Here we have 6 crystals that contain phosphorus, and the table gives their Fermi velocity and mean nearest-neighbour distance as we calculate them with revPBE in GPAW. Unlike the other columns, the mean atomic mass follows from the formula rather than from the calculations.

```
crystal,structure,mean Fermi velocity (×10⁵ m/s),mean nearest-neighbour distance (Å),mean atomic mass (u)
NbP,zinc blende,2.908,2.43,61.9
NbP,rock salt,6.586,2.54,61.9
AlBiAsP,Pmm2,5.152,2.54,85.5
NbP,WC type,3.058,2.55,61.9
ScP2,P6/mmm,8.134,2.56,35.6
Al2AsP,R-3m,6.995,2.58,40.0
```

The Fermi velocity runs from 2.908 ×10⁵ m/s for NbP (zinc blende) up to 8.134 ×10⁵ m/s for ScP2. The table shows a clear tendency. Crystals whose mean nearest-neighbour distance is larger mostly have a Fermi velocity that is higher too. NbP (WC type) breaks this: its mean nearest-neighbour distance is 2.55 Å against 2.54 Å for NbP (rock salt), so it has the larger mean nearest-neighbour distance, yet its Fermi velocity of 3.058 ×10⁵ m/s is lower than the 6.586 ×10⁵ m/s of NbP (rock salt). Among these crystals, 3 contain niobium. Their Fermi velocity averages 4.184 ×10⁵ m/s, compared with 6.760 ×10⁵ m/s for the others.